**Nickel-doped crystals that contain palladium and their density of states near the Fermi level and distance to the site's neighbours**

This table covers 13 nickel-doped crystals that contain palladium. It gives their density of states near the Fermi level and distance to the site's neighbours, calculated with PBEsol. The program was the unnamed code.

| crystal | crystal structure | defect | DOS within 0.4 eV of the Fermi level (states/eV per atom) | mean distance to neighbours (Å) |
|---|---|---|---|---|
| Pd2Si | P-62m | Ni-doped, cell of 27 atoms | 0.23 | 2.324 |
| In7Pd3 | Im-3m | Ni-doped, cell of 40 atoms | 0.23 | 2.712 |
| PdPt3Si4 | Pm | Ni-doped, cell of 32 atoms | 0.27 | 2.588 |
| AlPd | P2_13 | Ni-doped, cell of 32 atoms | 0.28 | 2.735 |
| Cu4Pd | C2/m | Ni-doped, cell of 30 atoms | 0.36 | 2.521 |
| Au2PdSn3 | R-3c | Ni-doped, cell of 24 atoms | 0.39 | 2.698 |
| Pd2Pt2SiGe | Cm | Ni-doped, cell of 36 atoms | 0.40 | 2.485 |
| PdTe2 | CdI2 type | Ni-doped, cell of 27 atoms | 0.45 | 2.591 |
| Y3Pd4 | R-3 | Ni-doped, cell of 28 atoms | 0.52 | 2.857 |
| InPd3 | I4/mmm | Ni-doped, cell of 32 atoms | 0.64 | 2.767 |
| MnPd | CsCl type | Ni-doped, cell of 32 atoms | 0.65 | 2.559 |
| FePd3 | Cu3Au type | Ni-doped, cell of 32 atoms | 1.06 | 2.704 |
| CuPd | CsCl type | Ni-doped, cell of 32 atoms | 1.14 | 2.497 |

In this table the density of states near the Fermi level and the distance to the site's neighbours show no clear relation. The largest distance to the site's neighbours belongs to Ni-doped Y3Pd4, at 2.857 Å. The smallest distance to the site's neighbours belongs to Ni-doped Pd2Si, at 2.324 Å.